What follows is a table of 18 point defects in crystals that contain indium together with their defect formation energy, maximum shift of a host atom and outward shift of the neighbours, each value calculated with MACE-MPA-0 in MACE.

```
crystal      crystal structure                                                                          defect  defect formation energy (eV)  max. shift of a host atom (Å)  mean outward shift of neighbours (Å)
Y3Al2InN6                 P31m                                                    Al vacancy, cell of 35 atoms                          6.15                           0.59                                  0.50
ScInSi2O7                   C2                                                    Si vacancy, cell of 32 atoms                         14.09                           1.24                                  0.33
Ga4InN5                    R3m                                      Ga vacancy (site 4 of 4), cell of 29 atoms                          6.64                           0.32                                  0.28
Al2Ga2InN5                  Cm                                      Ga vacancy (site 2 of 2), cell of 29 atoms                          7.00                           0.28                                  0.23
AlGa2InO6                   Cm                               In-on-Ga antisite (4-fold site), cell of 30 atoms                          1.66                           0.20                                  0.17
Al2GaInN4                   Pm                                                    Ga vacancy, cell of 31 atoms                          6.53                           0.30                                  0.15
YScInN3                   P3m1                                      In vacancy (site 2 of 2), cell of 35 atoms                          1.96                           0.17                                  0.14
ScAl2InO6                   R3                                                    In vacancy, cell of 39 atoms                          7.24                           0.18                                  0.12
Al3In                     R-3m    In-on-Al antisite, −1.5% biaxial strain in the (111) plane, cell of 36 atoms                          0.49                           0.13                                  0.08
Al2GaInO6                   Cm                               Ga-on-Al antisite (4-fold site), cell of 30 atoms                          2.67                           0.09                                  0.07
YSc2InN4                 I-4m2                        N vacancy (next to 1 In, 3 Sc and 2 Y), cell of 31 atoms                          2.58                           0.17                                  0.07
Al3In3SbAs5                 Cm                               Sb-on-In antisite (site 2 of 3), cell of 36 atoms                          1.13                           0.13                                  0.06
ScInN2                   P-6m2                                             In-on-Sc antisite, cell of 32 atoms                          3.98                           0.05                                  0.04
LaInPt4                  F-43m                                             In-on-Pt antisite, cell of 24 atoms                          0.40                           0.12                                 -0.02
AlGaIn2O6                P-6m2                                             Ga-on-In antisite, cell of 30 atoms                         -0.35                           0.13                                 -0.13
AlInCdO4                    Cm  Al-on-In antisite, −1.6% biaxial strain in the (11-20) plane, cell of 28 atoms                         -2.76                           0.22                                 -0.18
In2SbAs                   R-3m                                                    In vacancy, cell of 27 atoms                          0.58                           0.75                                 -0.29
In4Sb3P                  P-43m                                                    In vacancy, cell of 31 atoms                          1.44                           0.40                                 -0.31
```

The largest outward shift of the neighbours in this set belongs to the Al vacancy in Y3Al2InN6 (0.50 Å), and the smallest outward shift of the neighbours belongs to the In vacancy in In4Sb3P (-0.31 Å). As a broad tendency, the crystals with a larger outward shift of the neighbours are also the ones with a higher defect formation energy, though not in every case. Not every pair fits the tendency. The outward shift of the neighbours of the Al vacancy in Y3Al2InN6 (0.50 Å) is larger than that of the In vacancy in ScAl2InO6 (0.12 Å), but the defect formation energy of the Al vacancy in Y3Al2InN6, 6.15 eV, is lower than the 7.24 eV found for the In vacancy in ScAl2InO6. A mean outward shift of the neighbours of -0.18 Å is found for the 3 crystals that contain antimony, and one of 0.12 Å for the remaining crystals. Each defect is neutral, and its energy is for atoms exchanged with the pure elements.